# A data brief on crystals that contain cobalt: densities of states near the Fermi level

The densities of states near the Fermi level shown for the following 14 crystals that contain cobalt were obtained by calculation, with rSCAN as the method and GPAW as the code. The crystal structures had been relaxed with r2SCAN before these calculations. The mean atomic mass in the table follows from the chemical formula alone.

| crystal | DOS within 0.2 eV of the Fermi level (states/eV per atom) | mean atomic mass (u) |
|---|---|---|
| TaCo6W (P-6m2) | 0.89 | 89.8 |
| TaCo6W (P4/mmm) | 0.84 | 89.8 |
| TaNbCo6 (P-6m2) | 0.83 | 78.4 |
| TaVCo6 (P-6m2) | 0.78 | 73.2 |
| CoN (zinc blende) | 0.72 | 36.5 |
| VCo3 (Cu3Au type) | 0.65 | 56.9 |
| CoAgSn2 (P-3m1) | 0.61 | 101.1 |
| CoCuSn2 (P-3m1) | 0.59 | 90.0 |
| CoPdSn2 (P-3m1) | 0.54 | 100.7 |
| CoAuSn2 (P-3m1) | 0.52 | 123.3 |
| CoNiGe2 (Pmn2_1) | 0.32 | 65.7 |
| CoNiPt2Si2 (R3m) | 0.31 | 94.0 |
| CoPd3Si2Ge2 (Pm) | 0.28 | 72.5 |
| CoNi2PtSi4 (Pm) | 0.26 | 60.5 |

The density of states near the Fermi level ranges from 0.26 states/eV per atom for CoNi2PtSi4 to 0.89 states/eV per atom for TaCo6W (P-6m2). No clear trend links the mean atomic mass to the density of states near the Fermi level in the data shown. Taking only the 3 crystals that contain silicon, the density of states near the Fermi level averages 0.28 states/eV per atom. The remaining crystals average 0.66 states/eV per atom. For TaVCo6 and CoPd3Si2Ge2, the mean atomic mass is almost the same (73.2 u against 72.5 u), whereas the density of states near the Fermi level differs clearly (0.78 states/eV per atom against 0.28 states/eV per atom). Consider CoCuSn2 0.59 states/eV per atom, CoAgSn2 0.61 states/eV per atom, CoAuSn2 0.52 states/eV per atom. A single element moves down its group, yet the density of states near the Fermi level does not change in one direction only.